# Point defects in crystals that contain gallium: substitution energy and maximum gap near the Fermi level

The table listed the substitution energy and maximum gap near the Fermi level of 10 point defects in crystals that contain gallium, calculated with PBEsol in CP2K.

\begin{tabular}{lrrrr}
\hline
crystal & crystal structure & defect & substitution energy (eV) & max. gap near the Fermi level (eV) \\
\hline
Li2AlGaO4 & C2/m & Zn-doped, cell of 32 atoms & 2.9 & 4.2 \\
LaGaO3 & Imma & Ti-doped, cell of 30 atoms & 3.4 & 2.8 \\
ZnGa2O4 & spinel & Al-doped, cell of 28 atoms & -1.6 & 2.2 \\
AlGaIn2O6 & Cm & Cd-doped, cell of 30 atoms & 2.7 & 1.6 \\
Al3Ga2InP6 & Cm & Zn-doped, cell of 36 atoms & 1.1 & 1.3 \\
Ga5In2P7 & Imm2 & Cd-doped, cell of 28 atoms & 0.8 & 0.9 \\
Ga2InN3 & I-4m2 & Si-doped, +2\% biaxial strain in the (001) plane, cell of 30 atoms & -0.7 & 0.7 \\
Sc5GaN6 & C2/m & Sn-doped, cell of 24 atoms & 5.7 & 0.6 \\
Sc3Ga2N5 & C2/m & C-doped, cell of 30 atoms & 3.5 & 0.6 \\
LiGaPb2O6 & P-31m & Sb-doped, cell of 30 atoms & -2.9 & 0.5 \\
\hline
\end{tabular}

The substitution energy of a crystal here gave no useful indication of its maximum gap near the Fermi level. Divided into the 5 crystals that contain oxygen and the remaining ones, the table gave mean values of maximum gap near the Fermi level of 2.3 eV and 0.8 eV.

Defect energies were calculated for neutral defects, with atoms exchanged with the pure elements.